Point defects in crystals that contain tin: change in volume per atom and distance to the site's neighbours

Below are the change in volume per atom and distance to the site's neighbours of 6 point defects in crystals that contain tin. All values were calculated with HSE06, using the unnamed code.

```json
[
  {"crystal": "Ga4SnSb2Se", "crystal structure": "I-42m", "defect": "Bi-doped, cell of 40 atoms", "change in volume (%)": 0.509, "mean distance to neighbours (Å)": 2.71},
  {"crystal": "CuAgHgSnTe4", "crystal structure": "I-4", "defect": "Mg-doped, cell of 40 atoms", "change in volume (%)": 2.386, "mean distance to neighbours (Å)": 2.78},
  {"crystal": "In3Au4Sn3", "crystal structure": "P3m1", "defect": "8.33% Pt", "change in volume (%)": -1.138, "mean distance to neighbours (Å)": 2.79},
  {"crystal": "AuSn", "crystal structure": "NiAs type", "defect": "4.17% Ag", "change in volume (%)": -0.346, "mean distance to neighbours (Å)": 2.88},
  {"crystal": "CoSn2", "crystal structure": "I4/mcm", "defect": "25% Sb", "change in volume (%)": 0.292, "mean distance to neighbours (Å)": 3.12},
  {"crystal": "SnTe", "crystal structure": "rock salt", "defect": "6.25% S", "change in volume (%)": 0.807, "mean distance to neighbours (Å)": 3.13}
]
```

Highest value of distance to the site's neighbours: SnTe with 6.25% S, 3.13 Å. Lowest value: Bi-doped Ga4SnSb2Se, 2.71 Å. For these crystals, the distance to the site's neighbours gives no clear indication of the change in volume per atom. Compare Mg-doped CuAgHgSnTe4 and In3Au4Sn3 with 8.33% Pt: distance to the site's neighbours 2.78 Å and 2.79 Å, change in volume per atom 2.386 % and −1.138 %. The first pair is close, the second is not.